# Calculated density of states near the Fermi level, Fermi velocity and volume per atom of crystals that contain palladium

Listed below are 12 crystals that contain palladium with their density of states near the Fermi level, Fermi velocity and volume per atom, calculated in SIESTA 5.4.2 at the WC level.

```
crystal    structure  DOS within 0.2 eV of the Fermi level (states/eV per atom)  mean Fermi velocity (×10⁵ m/s)  volume per atom (Å³)
LiAl2Pd      Heusler                                                      0.223                            10.9                  14.1
CuAgPdSn       F-43m                                                      0.321                            10.3                  16.1
Cu2PdSn      Heusler                                                      0.325                             9.9                  14.6
GaAuPdSb        P3m1                                                      0.341                             8.3                  19.9
LiPdSn2      Heusler                                                      0.462                             7.9                  19.0
CuPdSb2        P-3m1                                                      0.401                             7.8                  20.0
LaPd3     Cu3Au type                                                      0.242                             7.5                  18.1
InPdSn2        P-3m1                                                      0.408                             7.4                  24.1
LiPd2Ge      Heusler                                                      0.441                             7.2                  13.7
Ta2AuPd         Pmmm                                                      0.575                             5.8                  16.4
FePd          P4/mmm                                                      0.647                             4.9                  13.3
FePd3           Pmmm                                                      0.713                             3.9                  14.0
```

Of all entries, FePd3 has the highest density of states near the Fermi level (0.713 states/eV per atom) and LiAl2Pd the lowest density of states near the Fermi level (0.223 states/eV per atom). As a tendency, the crystals with the higher Fermi velocities have the lower densities of states near the Fermi level. The tendency does not hold for GaAuPdSb compared with LaPd3. Although the Fermi velocity of GaAuPdSb is higher, at 8.3 ×10⁵ m/s against 7.5 ×10⁵ m/s, its density of states near the Fermi level of 0.341 states/eV per atom is higher than the 0.242 states/eV per atom of LaPd3.